## Computed values of birefringence, electronic permittivity and Poisson's ratio for crystals of space group I-42d

For 9 crystals of space group I-42d, the birefringence, electronic permittivity and Poisson's ratio given below were calculated with PBEsol, using the unnamed plane-wave code.

| crystal | birefringence, extraordinary less ordinary index | electronic relative permittivity | Poisson's ratio |
|---|---|---|---|
| NaGaS2 | −0.001 | 4.729 | 0.357 |
| NaAlS2 | 0.000 | 4.158 | 0.352 |
| LiInS2 | 0.069 | 5.133 | 0.320 |
| LiAlS2 | 0.039 | 4.400 | 0.306 |
| LiGaS2 | 0.072 | 5.040 | 0.301 |
| Hf2GeN4 | 0.115 | 7.787 | 0.298 |
| MgGeN2 | 0.089 | 5.163 | 0.284 |
| LiBS2 | 0.007 | 5.583 | 0.280 |
| BeGeN2 | 0.018 | 5.319 | 0.210 |

- The highest and lowest values of the Poisson's ratio are those of NaGaS2 (0.357) and BeGeN2 (0.210).
- In general, the Poisson's ratio is lower where the electronic permittivity is higher.
- Contrary to this tendency, the Poisson's ratio of Hf2GeN4 (0.298) is higher than that of BeGeN2 (0.210), even though the electronic permittivity of Hf2GeN4 (7.787) is higher than that of BeGeN2 (5.319).
- In the series LiBS2 0.280, LiAlS2 0.306, LiGaS2 0.301, LiInS2 0.320, in which one element is replaced by the next member of its group, the Poisson's ratio does not change monotonically.
- The 6 crystals in the table that contain sulfur differ in mean Poisson's ratio from the others: 0.319 compared with 0.264.